Using rVV10 in VASP 6.6.1, we calculated the band gaps of 19 crystals of space group R3m that contain sulfur, and the results are collected in the table below. The mean atomic mass is given by the formula of each crystal, not by the calculations.

```
crystal       band gap (eV)  mean atomic mass (u)
Ge4PbTe4S              0.71                104.02
In2GeTe2S2             0.00                 88.80
CdSnSeS                0.54                 85.54
InBi2SbS6              0.60                 84.69
InBiS3                 0.96                 84.00
SnBiSbS4               0.44                 82.53
GeSnBi2Sb2S8           0.56                 79.24
GeBiSbS4               0.23                 75.94
InS                    0.37                 73.44
Ge4Se3S                0.43                 69.94
GeSb2S4                0.21                 63.48
Ge4SeS3                0.51                 58.21
MoS2                   0.83                 53.36
ScGeSbS4               0.37                 52.51
GeS                    0.63                 52.34
NbS2                   0.00                 52.34
ScInGeS4               0.25                 51.52
ZnS                    1.79                 48.72
ScGaGeS4               0.00                 45.08
```

As far as this table goes, the band gap and the mean atomic mass seem to be unrelated.